The mean nearest-neighbour distance and density of states near the Fermi level of 12 films with (001) faces, calculated at the PBE level with VASP, are listed in the table.

```
crystal          crystal structure                     film  mean nearest-neighbour distance (Å)  DOS within 0.2 eV of the Fermi level (states/eV per atom)
Pt(001)                        fcc                   15.9 Å                                 2.79                                                      1.984
Rh(001)                        fcc                   11.5 Å                                 2.67                                                      1.522
IrW(001)                      Pmma                   19.4 Å                                 2.73                                                      0.764
FeB(001)                      Pnma                    6.0 Å                                 1.90                                                      0.626
CoMo2S4(001)                  C2/m                   16.1 Å                                 2.28                                                      0.599
In(001)                        fcc                   12.0 Å                                 3.39                                                      0.552
Sn(001)                   I4_1/amd                   12.1 Å                                 3.09                                                      0.540
Zr3Ti2Si10(001)                  –   9 Å, Ti at the surface                                 2.51                                                      0.424
Ga2Ni3Sb2(001)                C2/m                   15.4 Å                                 2.43                                                      0.419
Cu2Ag3(001)                      –  10 Å, Cu at the surface                                 2.72                                                      0.282
Ag(001)                        fcc                    8.3 Å                                 2.90                                                      0.279
Zr3CN2(001)                 I4/mmm                    7.0 Å                                 2.26                                                      0.256
```

The largest mean nearest-neighbour distance is found for In(001) (3.39 Å), the smallest for FeB(001) (1.90 Å). The densities of states near the Fermi level are not ordered in any evident manner by the mean nearest-neighbour distances. Similar mean nearest-neighbour distances are obtained for Rh(001) and Cu2Ag3(001) (2.67 Å against 2.72 Å), whereas their densities of states near the Fermi level are clearly distinct (1.522 states/eV per atom against 0.282 states/eV per atom).